For 9 point defects in crystals that contain cobalt, change in volume per atom and substitution energy were calculated with PBE in GPAW, and the table gives the results.

| crystal | crystal structure | defect | change in volume (%) | substitution energy (eV) |
|---|---|---|---|---|
| Co2B | I4/mcm | Se-doped, cell of 24 atoms | 5.7 | 2.86 |
| Co3IrSi4 | R3 | Sb-doped, cell of 32 atoms | 2.5 | 2.35 |
| Ga3CoCu | P3m1 | Zn-doped, cell of 30 atoms | 2.0 | 1.15 |
| Co3RhSi4 | R3 | Ge-doped, cell of 32 atoms | 0.8 | 0.79 |
| CoSi | P2_13 | Al-doped, cell of 32 atoms | 0.6 | 0.08 |
| Co3NiSi8 | Fmmm | Fe-doped, cell of 24 atoms | 0.2 | 0.56 |
| YGa5Co | P4/mmm | Fe-doped, cell of 28 atoms | 0.1 | 0.36 |
| TaNbCo6 | P4/mmm | W-doped, cell of 32 atoms | -0.5 | 0.62 |
| Co3O4 | Fd-3m | Al-doped, cell of 28 atoms | -0.5 | -3.72 |

Where the change in volume per atom is larger, the substitution energy is mostly higher too. Al-doped CoSi and W-doped TaNbCo6 go against this tendency. The change in volume per atom of Al-doped CoSi is 0.6 % and that of W-doped TaNbCo6 is -0.5 %, but the substitution energy of Al-doped CoSi, 0.08 eV, is lower than that of W-doped TaNbCo6, 0.62 eV.

Neutral defects only. Their energies are for atoms exchanged with the pure elements.